Calculated density of states near the Fermi level and work function of films that contain ruthenium

Below are 11 films that contain ruthenium. The density of states near the Fermi level and work function shown for them are PBEsol results from CP2K. All structures had already been relaxed with r2SCAN. The values here were calculated on those structures.

```
crystal        crystal structure    film  DOS within 0.2 eV of the Fermi level (states/eV per atom)  work function (eV)
IrRuSi2(110)              P4/mmm  10.5 Å                                                       0.32                 5.1
NiRuSiGe(001)               P2_1  13.9 Å                                                       0.37                 4.7
TiRu(110)              CsCl type  17.2 Å                                                       0.50                 4.6
Al3Ni2Ru(100)               Cmmm   4.0 Å                                                       0.75                 4.8
TiRuO4(100)              P-42_1m   7.0 Å                                                       0.77                 6.3
V2RuMo(110)              Heusler   6.4 Å                                                       0.85                 5.0
BaRu2As2(101)             I4/mmm   7.8 Å                                                       0.91                 4.2
RuRe3(100)                  Imm2   5.5 Å                                                       0.95                 4.9
VRu(110)               CsCl type  12.6 Å                                                       1.32                 4.9
PtRu(11-20)              WC type   8.2 Å                                                       1.42                 5.1
NiRu(11-20)                 R-3m   5.2 Å                                                       2.06                 4.7
```

TiRuO4(100) has the largest work function here, 6.3 eV. BaRu2As2(101) has the smallest, 4.2 eV. Now compare the work function with the density of states near the Fermi level. In this table there is no clear relation between them.